Formation energy and longitudinal speed of sound computed for a set of crystals that contain indium

We calculated the formation energy and longitudinal speed of sound of 8 crystals that contain indium with PET-OMat-S. The runs were done in UPET. The table below collects the results.

| crystal | formation energy (eV/atom) | longitudinal speed of sound (km/s) |
|---|---|---|
| Mn2In8CuAu (P422) | 0.00 | 3.33 |
| InCuAgPd (P3m1) | 0.00 | 3.61 |
| AlIn5N6 (P31m) | -0.20 | 5.83 |
| InAs (zinc blende) | -0.23 | 3.97 |
| ScAlInBP4 (Cm) | -0.31 | 5.90 |
| Al3Ga2In3P3N5 (Cm) | -0.32 | 6.17 |
| In2Pd2Bi (P3m1) | -0.34 | 3.25 |
| AlGaInTe2S2 (Pm) | -0.40 | 2.79 |

We separate the 4 crystals that contain aluminium from the rest. Their mean formation energy is -0.31 eV/atom, against -0.14 eV/atom for the others. The longitudinal speed of sound and the formation energy show no clear relation in this table.